## Minimum direct gaps in crystals that contain fluorine

Below are minimum direct gaps for 13 crystals that contain fluorine. The values come from GLLB-SC calculations run in GPAW. The crystal structures were relaxed beforehand with PBE. The mean atomic mass is not a calculated result. It follows from the formula.

```
crystal   structure  mean atomic mass (u)  minimum direct gap (eV)
CsTlBrF2       Imm2                  91.0                      3.9
SrAgSeF      P4/nmm                  73.4                      2.4
BaHfO2F2        R3m                  64.3                      7.7
TiPb3F10       Pmmm                  61.4                      3.3
CdF2         rutile                  50.1                      5.9
SbF3          Fm-3m                  44.7                      6.5
InF3           R-3c                  43.0                      7.7
Na2BrF         Pmmn                  36.2                      6.9
Mg3CdF8       Pm-3m                  28.1                      8.7
LiZnF3         Cmcm                  25.9                      8.1
ScF3           R-3c                  25.5                     10.9
LiAsF6          R-3                  24.5                      8.6
CaLiAlF6      P-31c                  20.9                     13.6
```

13.6 eV for CaLiAlF6 is the largest minimum direct gap listed. The smallest is 2.4 eV, for SrAgSeF. Sorting by mean atomic mass brings out an inverse trend. A higher mean atomic mass generally means a smaller minimum direct gap.

Against the trend, BaHfO2F2 has a higher mean atomic mass than SbF3, 64.3 u against 44.7 u, and a minimum direct gap that is larger, 7.7 eV against 6.5 eV. Split the table into the 3 crystals that contain lithium and the rest. The mean minimum direct gap is 10.1 eV in the first group and 6.4 eV in the second.